# Mean nearest-neighbour distance and density of crystals that contain aluminium

I ran SevenNet-l3i5 calculations in SevenNet for 13 crystals that contain aluminium. The table gives their mean nearest-neighbour distance and density. The mean atomic mass is simply taken from the composition.

```
crystal       structure  mean nearest-neighbour distance (Å)  mean atomic mass (u)  density (g/cm³)
SmAl3Co2         P6/mmm                                2.586                 58.20             5.99
Sc2AlIn2N5         Imm2                                2.208                 41.66             5.93
AlIn3B2N6            Cm                                1.754                 39.76             5.80
La3AlO6             R32                                2.148                 53.97             5.73
Al5InWO12            P1                                1.902                 32.92             5.46
LaYScAlO6            R3                                2.030                 39.57             5.44
AlGa3O6              Pm                                1.932                 33.21             5.34
Al2Ga2InSb5          C2                                2.706                 91.70             4.89
AlAgTeS      I2_12_12_1                                2.476                 73.63             4.64
AlGaBN3            P3m1                                1.743                 24.92             4.40
AlInSbP              Pm                                2.520                 73.63             4.36
Al3InAs4          P-43m                                2.518                 61.93             4.10
AlGa3AsP3           R3m                                2.388                 50.50             3.91
```

Al2Ga2InSb5 comes out with the largest mean nearest-neighbour distance, 2.706 Å. At the other end is AlGaBN3, with 1.743 Å. Crystals with a larger mean nearest-neighbour distance mostly have a higher mean atomic mass as well. It is a tendency, not a strict rule. SmAl3Co2 is one case that doesn't fit. Its mean nearest-neighbour distance of 2.586 Å is larger than the 2.476 Å of AlAgTeS. Its mean atomic mass of 58.20 u is lower than the 73.63 u of AlAgTeS.